Using Quantum ESPRESSO with LDA, the band gap and effective electron mass were calculated for 11 crystals that contain oxygen, and the results are gathered in the table. The structures used here come from a prior relaxation with rev-vdW-DF2.

| crystal | band gap (eV) | electron mass (mₑ) |
|---|---|---|
| VPb3PO8 (R3m) | 3.02 | 1.10 |
| TaPb3PO8 (R3m) | 2.72 | 0.65 |
| Pb3SeO6 (P2_1/m) | 2.00 | 1.11 |
| MgGeO2 (P4mm) | 1.45 | 0.78 |
| Pb3TeO6 (P2_1/m) | 1.33 | 1.00 |
| GePbO2 (P4/nmm) | 1.20 | 0.37 |
| Sc2Ge2O5 (P-3m1) | 0.98 | 0.63 |
| CdSn3O4 (Cm) | 0.82 | 0.35 |
| GeSnO2 (Pmc2_1) | 0.67 | 0.41 |
| ScSbO3 (P4mm) | 0.61 | 0.31 |
| Y2Ge2O5 (P-3m1) | 0.59 | 0.41 |

There is a general trend for the effective electron mass to be larger where the band gap is larger. CdSn3O4 does not fit this tendency: its band gap is larger than that of Y2Ge2O5 (0.82 eV against 0.59 eV), yet its effective electron mass is smaller (0.35 mₑ against 0.41 mₑ). We see a further exception when comparing TaPb3PO8 with Pb3TeO6. The band gap is larger for TaPb3PO8 than for Pb3TeO6 (2.72 eV and 1.33 eV), whereas the effective electron mass of TaPb3PO8, 0.65 mₑ, is smaller than the 1.00 mₑ of Pb3TeO6. On average, the band gap comes to 2.05 eV for the 5 crystals that contain lead and to 0.85 eV for the others. Among these crystals, VPb3PO8 has the largest band gap at 3.02 eV, while Y2Ge2O5 has the smallest at 0.59 eV.